This report covers 7 crystals that contain zinc. Their minimum direct gaps were obtained from rSCAN calculations carried out in VASP and are given in the following table. Prior to these calculations, the crystal structures had been relaxed with LDA. The mean atomic mass is given by the composition and is therefore independent of the calculations reported here.

| crystal | minimum direct gap (eV) | mean atomic mass (u) |
|---|---|---|
| ZnCu2SiTe4 (I-42m) | 0.679 | 91 |
| ZnCu2SiSe4 (I-42m) | 0.924 | 67 |
| ZnCdTeSe (Pmm2) | 1.133 | 96 |
| MgZn3HgS5 (R3m) | 1.553 | 58 |
| ZnCu2SiS4 (I-42m) | 1.825 | 44 |
| MgZn3CdS5 (R3m) | 2.345 | 49 |
| Mg2ZnO3 (P-3m1) | 4.190 | 27 |

On the whole, mean atomic mass and minimum direct gap move in opposite directions across the table, although individual crystals depart from this. One departure from the trend concerns ZnCdTeSe and ZnCu2SiTe4. With a mean atomic mass of 96 u, ZnCdTeSe lies above ZnCu2SiTe4 at 91 u, but its minimum direct gap, 1.133 eV, is larger than that of ZnCu2SiTe4, 0.679 eV.

For the series ZnCu2SiS4 1.825 eV, ZnCu2SiSe4 0.924 eV, ZnCu2SiTe4 0.679 eV, which changes one element down a group, the minimum direct gap diminishes at each step without interruption. The minimum direct gap ranges from 0.679 eV for ZnCu2SiTe4 to 4.190 eV for Mg2ZnO3. Taking separately the 3 crystals that contain magnesium, one obtains a mean minimum direct gap of 2.696 eV. The other crystals give a mean of 1.140 eV.